For 6 films with (111) faces that contain nickel, the net spin moment per atom and density of states near the Fermi level have been calculated with r2SCAN, using VASP 6.6.1. The results are collected in the table below. The structures used here were relaxed beforehand with PBEsol.

\begin{tabular}{lrrrr}
\hline
crystal & crystal structure & film & net moment per atom (μB) & DOS within 0.2 eV of the Fermi level (states/eV per atom) \\
\hline
AlNi3(111) & Cu3Au type & 8.1 Å & 0.29 & 0.625 \\
Ni2Ag3Pt3(111) & – & 9 Å, Pt at the surface & 0.29 & 0.836 \\
Ni2Au3(111) & – & 12 Å, Ni at the surface & 0.32 & 0.494 \\
Ni(111) & fcc & 18.0 Å & 0.73 & 1.168 \\
FeNi3(111) & Cu3Au type & 8.1 Å & 1.28 & 0.577 \\
Fe3Ni(111) & Cu3Au type & 4.0 Å & 2.36 & 0.881 \\
\hline
\end{tabular}

Among all entries, the density of states near the Fermi level is highest for Ni(111), with 1.168 states/eV per atom, and lowest for Ni2Au3(111), with 0.494 states/eV per atom. No clear relation between net spin moment per atom and density of states near the Fermi level is apparent in this table.